Calculated density of states near the Fermi level and maximum atomic spin moment of crystals that contain molybdenum

For 10 crystals that contain molybdenum, the density of states near the Fermi level and maximum atomic spin moment were calculated with PBE using CP2K and are given below. The structures used here had been relaxed with PBEsol in a previous step.

```
crystal                DOS within 0.2 eV of the Fermi level (states/eV per atom)  max. spin moment of an atom (μB)
NiMoSi (half-Heusler)                                                        1.9                               0.0
Co4WMo (F-43m)                                                               1.5                               0.7
MoO2 (P4_2/mnm)                                                              1.2                               0.0
BaMoB2O6 (R-3)                                                               0.8                               0.0
InFeMo (I4mm)                                                                0.7                               1.8
Fe3Mo3Sn2 (R-3m)                                                             0.7                               2.4
CrMoN2 (P-6m2)                                                               0.6                               1.3
FeMo2B2 (P4/mbm)                                                             0.5                               1.8
Zr2VMo2N5 (R3m)                                                              0.5                               0.9
MnMoB2 (I-4m2)                                                               0.3                               1.9
```

In this set, MnMoB2 has the lowest density of states near the Fermi level, 0.3 states/eV per atom, and NiMoSi the highest, 1.9 states/eV per atom. The density of states near the Fermi level and the maximum atomic spin moment tend to run in opposite directions: a higher density of states near the Fermi level usually comes with a smaller maximum atomic spin moment. Fe3Mo3Sn2 does not follow this tendency: its density of states near the Fermi level is higher than that of Zr2VMo2N5 (0.7 states/eV per atom compared with 0.5 states/eV per atom), yet its maximum atomic spin moment is larger (2.4 μB compared with 0.9 μB).